# Table of maximum shift of a host atom and gap between filled and empty levels for hafnium vacancies

Below are 10 hafnium vacancies with their maximum shift of a host atom and gap between filled and empty levels, each calculated with r2SCAN using VASP.

| crystal | crystal structure | defect | max. shift of a host atom (Å) | gap between filled and empty levels (eV) |
|---|---|---|---|---|
| HfGeO4 | I4_1/a | Hf vacancy, cell of 23 atoms | 0.8 | 4.0 |
| ZrHf3O8 | P-42m | Hf vacancy (site 1 of 2), cell of 23 atoms | 0.3 | 1.0 |
| Hf3Si3N8 | C2 | Hf vacancy (site 1 of 2), cell of 27 atoms | 1.2 | 0.7 |
| ZrHfN2O | Cm | Hf vacancy (site 1 of 3), cell of 29 atoms | 0.8 | 0.7 |
| HfTiO4 | P2_12_12 | Hf vacancy, cell of 23 atoms | 0.2 | 0.6 |
| HfNb2O6 | P4_2/mnm | Hf vacancy, cell of 35 atoms | 0.4 | 0.0 |
| HfO2 | P4_2/mnm | Hf vacancy, cell of 23 atoms | 0.2 | 0.0 |
| Hf2Si3C5 | P3m1 | Hf vacancy (site 1 of 2), cell of 29 atoms | 0.2 | 0.0 |
| HfSiS | P4/nmm | Hf vacancy, cell of 23 atoms | 0.1 | 0.0 |
| Hf2N2O | I4/mmm | Hf vacancy, cell of 24 atoms | 0.1 | 0.0 |

As a rule, a larger maximum shift of a host atom goes with a larger gap between filled and empty levels in this table. The Hf vacancy in HfNb2O6 runs against this: its maximum shift of a host atom is larger than that of the Hf vacancy in HfTiO4 (0.4 Å against 0.2 Å), but its gap between filled and empty levels is smaller (0.0 eV against 0.6 eV). The maximum shift of a host atom averages 0.7 Å over the 3 crystals that contain nitrogen and 0.3 Å over all others.